This table holds calculated ionisation energy and band gap for 13 films with (110) faces. The method was HSE06@PBE, run in GPAW. The structures used here come from an earlier relaxation with PBEsol.

| crystal | crystal structure | film | ionisation energy (eV) | band gap (eV) |
|---|---|---|---|---|
| Lu2Si2O7(110) | C2/m | 10.6 Å | 8.04 | 5.9 |
| NaCl(110) | rock salt | 15.8 Å | 7.28 | 5.7 |
| CsBr(110) | CsCl type | 18.0 Å | 6.05 | 5.1 |
| HfNF(110) | half-Heusler | 9.1 Å | 5.77 | 4.3 |
| MgSiN2(110) | I-42d | 14.7 Å | 6.24 | 4.1 |
| ZnSe(110) | zinc blende | 8.0 Å | 6.37 | 2.9 |
| Si(110) | diamond | 3.8 Å, H-capped | 5.52 | 2.9 |
| SnO2(110) | I4_1/amd | 4.3 Å | 7.75 | 2.8 |
| Be3Te2Se(110) | – | 12 Å, Se at the surface | 5.57 | 2.4 |
| GaAs(110) | zinc blende | 18.1 Å | 5.24 | 1.4 |
| Ga2AsP(110) | I-42d | 9.8 Å | 5.50 | 1.4 |
| Be5Sn5As4P6(110) | – | 10 Å, As at the surface | 5.26 | 0.9 |
| BPC2(110) | P222_1 | 8.6 Å | 5.29 | 0.9 |

Lu2Si2O7(110) has the highest ionisation energy in the table, at 8.04 eV. GaAs(110) has the lowest, at 5.24 eV. The ionisation energy tends to follow the band gap. It is mostly higher where the band gap is larger.

CsBr(110) and SnO2(110) break the tendency. With 5.1 eV, the band gap of CsBr(110) is larger than the 2.8 eV of SnO2(110). Its ionisation energy, 6.05 eV, is lower than the 7.75 eV of SnO2(110). HfNF(110) and ZnSe(110) form another exception. HfNF(110) has the larger band gap, 4.3 eV against 2.9 eV. Its ionisation energy is nonetheless lower, 5.77 eV against 6.37 eV. The mean ionisation energy is 5.33 eV for the 3 crystals that contain arsenic. It is 6.39 eV for the remaining ones.